# Band gaps of crystals of space group P-4m2

Using PySCF at the PW91 level, we calculated the band gaps of 10 crystals of space group P-4m2. The values are listed below. The crystal structures had been relaxed with PBEsol before these calculations were carried out. No calculation was needed for the mean atomic mass, which is obtained from the formula.

```json
[
  {"crystal": "Bi2I2NCl", "mean atomic mass (u)": 120, "band gap (eV)": 0.00},
  {"crystal": "GaAlAs2", "mean atomic mass (u)": 62, "band gap (eV)": 1.13},
  {"crystal": "Gd2AuAs4", "mean atomic mass (u)": 116, "band gap (eV)": 0.00},
  {"crystal": "ZrHfO4", "mean atomic mass (u)": 56, "band gap (eV)": 4.35},
  {"crystal": "HfGe2Sn", "mean atomic mass (u)": 111, "band gap (eV)": 0.00},
  {"crystal": "Gd2AuSb4", "mean atomic mass (u)": 143, "band gap (eV)": 0.00},
  {"crystal": "ScNbO4", "mean atomic mass (u)": 34, "band gap (eV)": 1.90},
  {"crystal": "GaAlN2", "mean atomic mass (u)": 31, "band gap (eV)": 2.80},
  {"crystal": "GaAlP2", "mean atomic mass (u)": 40, "band gap (eV)": 1.60},
  {"crystal": "Gd2AuBi4", "mean atomic mass (u)": 192, "band gap (eV)": 0.00}
]
```

On the whole, the mean atomic mass is lower where the band gap is larger. Compare ZrHfO4 with ScNbO4: ZrHfO4 has the larger band gap (4.35 eV against 1.90 eV) but the higher mean atomic mass (56 u against 34 u). Averaged over the 3 crystals that contain gadolinium, the band gap is 0.00 eV. The remaining crystals average 1.68 eV. The band gap decreases steadily along the series GaAlN2 2.80 eV, GaAlP2 1.60 eV, GaAlAs2 1.13 eV, in which a single element is replaced by the next one down its group. With PW91, calculated band gaps generally come out smaller than those measured.